This data set holds 15 point defects in crystals that contain magnesium with their outward shift of the neighbours and defect formation energy, all calculated with MACE-MPA-0 using MACE 0.3.16.

```
crystal      crystal structure                                               defect  mean outward shift of neighbours (Å)  defect formation energy (eV)
MgZn3O4                     Pm           Zn vacancy (site 2 of 3), cell of 31 atoms                                  0.21                         4.314
MgZn5O6                   P31m           Zn vacancy (site 1 of 2), cell of 35 atoms                                  0.21                         4.173
Mg4Si3SnN8                 P-4           N vacancy (next to 1 Si), cell of 31 atoms                                  0.14                         2.568
Mg3ZnO4                   R-3m                         Zn vacancy, cell of 31 atoms                                  0.08                         3.565
Mg2TiSiO6                   R3                  Mg-on-Ti antisite, cell of 40 atoms                                  0.08                         5.337
MgHf3N4                  Pm-3m                         Mg vacancy, cell of 31 atoms                                  0.08                         1.388
Mg2Zn4Te5Se               P3m1    Zn-on-Te antisite (site 5 of 5), cell of 36 atoms                                  0.07                         2.837
K2MgZnF6                 Fm-3m                          K vacancy, cell of 29 atoms                                  0.06                         5.039
MgGeO3                    C2/m  O vacancy (next to 1 Ge and 2 Mg), cell of 29 atoms                                  0.06                         3.971
Mg4ZnCdO6                 P2/m            O vacancy (site 2 of 4), cell of 23 atoms                                 -0.04                         4.665
Mg2ZnO3                  P-3m1  O vacancy (next to 3 Mg and 3 Zn), cell of 23 atoms                                 -0.04                         5.661
Mg10InAs                  Amm2           Mg vacancy (site 3 of 7), cell of 35 atoms                                 -0.05                         0.417
Mg3Sb2                   P-3m1                         Sb vacancy, cell of 29 atoms                                 -0.11                         2.110
La2MgGeO6                 Pmm2            O vacancy (site 1 of 5), cell of 29 atoms                                 -0.45                         4.068
Mg2VGaP4                   I-4                         Ga vacancy, cell of 31 atoms                                 -0.75                         2.139
```

The table showed no evident trend linking the defect formation energy to the outward shift of the neighbours. The Sb vacancy in Mg3Sb2 and the Ga vacancy in Mg2VGaP4 showed that a similar defect formation energy (2.110 eV against 2.139 eV) need not mean a similar outward shift of the neighbours: they had -0.11 Å and -0.75 Å.

The energies listed are for neutral defects, taking the pure elements as the source and sink of exchanged atoms.